### Point defects in crystals that contain cobalt: maximum atomic spin moment and density of states near the Fermi level

The maximum atomic spin moment and density of states near the Fermi level of 10 point defects in crystals that contain cobalt are collected here. Each value is the result of a calculation with PBEsol in SIESTA 5.4.2. The structures come from an earlier relaxation with r2SCAN.

\begin{tabular}{lrrrr}
\hline
crystal & crystal structure & defect & max. spin moment of an atom (μB) & DOS within 0.4 eV of the Fermi level (states/eV per atom) \\
\hline
CoPdO2 & R-3m & Fe-doped, cell of 28 atoms & 3.3 & 0.5 \\
TaAlCo2 & Heusler & W-doped, cell of 32 atoms & 1.0 & 0.6 \\
NbAlCo2 & Heusler & Al vacancy, cell of 31 atoms & 0.9 & 0.6 \\
Fe2CoGe & F-43m & Ni-doped, cell of 32 atoms & 2.6 & 0.6 \\
FeCo2Ge & Heusler & 25\% Ni & 2.9 & 0.9 \\
Co9Ge4B2 & I-42m & H interstitial, cell of 31 atoms & 0.4 & 0.9 \\
Co4SiGe & Pmc2\_1 & Co-on-Si antisite, cell of 24 atoms & 1.8 & 1.0 \\
Co2B & I4/mcm & 25\% P & 0.9 & 1.1 \\
Co & fcc & Zn-doped, cell of 27 atoms & 1.6 & 1.1 \\
Co7Rh3 & P3m1 & 14.3\% Fe & 2.5 & 1.3 \\
\hline
\end{tabular}

Among these crystals, Co7Rh3 with 14.3% Fe has the highest density of states near the Fermi level (1.3 states/eV per atom) and Fe-doped CoPdO2 the lowest density of states near the Fermi level (0.5 states/eV per atom). Sorted by density of states near the Fermi level, the crystals show no orderly pattern in their maximum atomic spin moments.